### Computed band gap, volume per atom and density across crystals of four elements

Table of band gap, volume per atom and density, calculated with PBE in CP2K, covering 10 crystals of four elements. Mean atomic mass comes straight from the formula, not from the calculations.

```
crystal             band gap (eV)  volume per atom (Å³)  mean atomic mass (u)  density (g/cm³)
CuAuPtSn (F-43m)             0.00                  17.2                 143.6            13.85
MgHgTeSe (P4/mmm)            0.00                  25.8                 107.9             6.94
CdPbSeS (R3m)                0.61                  25.3                 107.7             7.06
Cs2LiAlI6 (P4/mmm)           0.00                  42.5                 106.1             4.14
Nb3V3GaGe (R3)               0.00                  15.5                  71.7             7.67
Zn3Cd2HgS6 (P3m1)            0.75                  23.4                  67.8             4.82
SrZrTeO2 (P4/mmm)            1.50                  21.8                  67.7             5.17
CoPdSiGe (Pmn2_1)            0.00                  14.3                  66.5             7.75
Lu2TaNbO8 (P2)               3.52                  12.1                  62.6             8.56
Si4SN4O (Cm)                 4.53                  12.7                  21.6             2.82
```

There is a general tendency here for a larger band gap to go with a lower mean atomic mass. Compare CdPbSeS with CoPdSiGe: CdPbSeS has the larger band gap (0.61 eV against 0.00 eV) but the higher mean atomic mass (107.7 u against 66.5 u). For the 3 entries that contain oxygen, the mean band gap comes to 3.18 eV, against 0.19 eV for the others. PBE tends to give band gaps below the measured values.